Calculations with RPBE in VASP 6.6.1 gave the densities of states near the Fermi level of 8 crystals of space group R-3m, which are collected in the table below. These calculations were based on structures that had earlier been relaxed with PBEsol. Unlike the other columns, the mean atomic mass was taken from the formula rather than calculated.

```json
[
  {"crystal": "Ta2NbW2C5", "DOS within 0.2 eV of the Fermi level (states/eV per atom)": 0.3, "mean atomic mass (u)": 88.25},
  {"crystal": "Ca3Li3CdPb", "DOS within 0.2 eV of the Fermi level (states/eV per atom)": 0.8, "mean atomic mass (u)": 57.58},
  {"crystal": "TaCu", "DOS within 0.2 eV of the Fermi level (states/eV per atom)": 0.8, "mean atomic mass (u)": 122.25},
  {"crystal": "RuRe", "DOS within 0.2 eV of the Fermi level (states/eV per atom)": 1.0, "mean atomic mass (u)": 143.64},
  {"crystal": "TaW", "DOS within 0.2 eV of the Fermi level (states/eV per atom)": 1.1, "mean atomic mass (u)": 182.39},
  {"crystal": "Ca3La3CdPb", "DOS within 0.2 eV of the Fermi level (states/eV per atom)": 1.1, "mean atomic mass (u)": 107.07},
  {"crystal": "CoRu", "DOS within 0.2 eV of the Fermi level (states/eV per atom)": 1.3, "mean atomic mass (u)": 80.00},
  {"crystal": "Ca3Ce3CdPb", "DOS within 0.2 eV of the Fermi level (states/eV per atom)": 2.2, "mean atomic mass (u)": 107.53}
]
```

The mean atomic mass and the density of states near the Fermi level did not appear to be related in any clear way for these crystals. Of the crystals in the table, Ca3Ce3CdPb had the highest density of states near the Fermi level, at 2.2 states/eV per atom, and Ta2NbW2C5 the lowest, at 0.3 states/eV per atom.